Each row holds one of 11 crystals of two elements, with its shear modulus, Poisson's ratio and Debye temperature as calculated by Tersoff in LAMMPS.

```
crystal,shear modulus (GPa),Poisson's ratio,elastic Debye temperature (K)
Si3Ge5 (Amm2),42,0.266,375.2
Si7Ge (P-43m),53,0.264,532.7
Si7Ge3 (R3m),54,0.252,484.8
SiGe (Pmma),56,0.234,448.7
SiGe (Cm),56,0.234,449.0
SiGe (Imm2),56,0.235,447.9
SiGe (Pmm2),56,0.234,448.7
SiGe (wurtzite),57,0.230,453.0
SiGe3 (P-4m2),57,0.213,412.9
SiGe7 (P-43m),58,0.204,397.0
SiC (R3m),182,0.181,1132.4
```

Si3Ge5 shows the lowest Debye temperature (375.2 K), while SiC shows the highest (1132.4 K). The Debye temperature varies without any clear dependence on the Poisson's ratio.